The volume per atom and density below were calculated for 11 crystals of space group P-6m2 with MACE-MPA-0, using MACE 0.3.16. Mean atomic masses are fixed by the formulas and need no calculation.

| crystal | volume per atom (Å³) | density (g/cm³) | mean atomic mass (u) |
|---|---|---|---|
| Na2AlBC2 | 12.42 | 2.4 | 18 |
| Al3Cu | 15.02 | 4.0 | 36 |
| Sc3InN4 | 13.78 | 4.6 | 38 |
| Mn4Te3Se | 22.89 | 6.2 | 85 |
| MgAg6P4 | 17.70 | 6.8 | 72 |
| HfNbP2 | 16.81 | 8.2 | 83 |
| Mn6CoMo | 11.52 | 8.7 | 61 |
| AlRh3 | 14.05 | 9.9 | 84 |
| NbRu6Mo | 14.70 | 11.2 | 99 |
| TiAu | 17.64 | 11.5 | 122 |
| PtRu3 | 14.26 | 14.5 | 125 |

As mean atomic mass rises, density mostly rises too. Compare Mn4Te3Se with Mn6CoMo. With 85 u, Mn4Te3Se has the higher mean atomic mass (against 61 u), yet its density of 6.2 g/cm³ is lower than the 8.7 g/cm³ of Mn6CoMo.

The volume per atom explains it. Each atom of Mn4Te3Se occupies 22.89 Å³, against 11.52 Å³ in Mn6CoMo, enough to make Mn4Te3Se the less dense of the two although its atoms are heavier. The 3 crystals that contain aluminium have a mean density of 5.4 g/cm³. The others average 9.0 g/cm³.